**Net spin moment per atom and Fermi velocity of crystals of two elements**

Here are 16 crystals of two elements. The net spin moment per atom and Fermi velocity in each row come from PBEsol calculations run in GPAW 26.7.0.

```json
[
  {"crystal": "FeRh (CsCl type)", "net moment per atom (μB)": 2.11, "mean Fermi velocity (×10⁵ m/s)": 3.036},
  {"crystal": "FeCo3 (P-6m2)", "net moment per atom (μB)": 1.69, "mean Fermi velocity (×10⁵ m/s)": 2.579},
  {"crystal": "CoRh (CsCl type)", "net moment per atom (μB)": 1.52, "mean Fermi velocity (×10⁵ m/s)": 2.890},
  {"crystal": "Co3Pd (P-6m2)", "net moment per atom (μB)": 1.34, "mean Fermi velocity (×10⁵ m/s)": 3.016},
  {"crystal": "CoRh (Cmcm)", "net moment per atom (μB)": 1.13, "mean Fermi velocity (×10⁵ m/s)": 2.084},
  {"crystal": "CoPd (NiAs type)", "net moment per atom (μB)": 1.12, "mean Fermi velocity (×10⁵ m/s)": 3.326},
  {"crystal": "Co3Mo (P-6m2)", "net moment per atom (μB)": 0.96, "mean Fermi velocity (×10⁵ m/s)": 3.021},
  {"crystal": "CoNi3 (Cu3Au type)", "net moment per atom (μB)": 0.91, "mean Fermi velocity (×10⁵ m/s)": 2.348},
  {"crystal": "CoAg (P3m1)", "net moment per atom (μB)": 0.83, "mean Fermi velocity (×10⁵ m/s)": 4.782},
  {"crystal": "CdCo (WC type)", "net moment per atom (μB)": 0.72, "mean Fermi velocity (×10⁵ m/s)": 2.423},
  {"crystal": "CoRu (P-3m1)", "net moment per atom (μB)": 0.68, "mean Fermi velocity (×10⁵ m/s)": 3.722},
  {"crystal": "FeSi (rock salt)", "net moment per atom (μB)": 0.59, "mean Fermi velocity (×10⁵ m/s)": 2.590},
  {"crystal": "Mn3Pt (Cu3Au type)", "net moment per atom (μB)": 0.40, "mean Fermi velocity (×10⁵ m/s)": 3.544},
  {"crystal": "Ru3Si (Fm-3m)", "net moment per atom (μB)": 0.39, "mean Fermi velocity (×10⁵ m/s)": 2.346},
  {"crystal": "Ni3Cu (Cmmm)", "net moment per atom (μB)": 0.34, "mean Fermi velocity (×10⁵ m/s)": 2.290},
  {"crystal": "Ti3Mo (Fm-3m)", "net moment per atom (μB)": 0.00, "mean Fermi velocity (×10⁵ m/s)": 2.988}
]
```

The net spin moment per atom ranges from 0.00 μB for Ti3Mo up to 2.11 μB for FeRh. Sorting by net spin moment per atom does not bring the Fermi velocity into any clear order.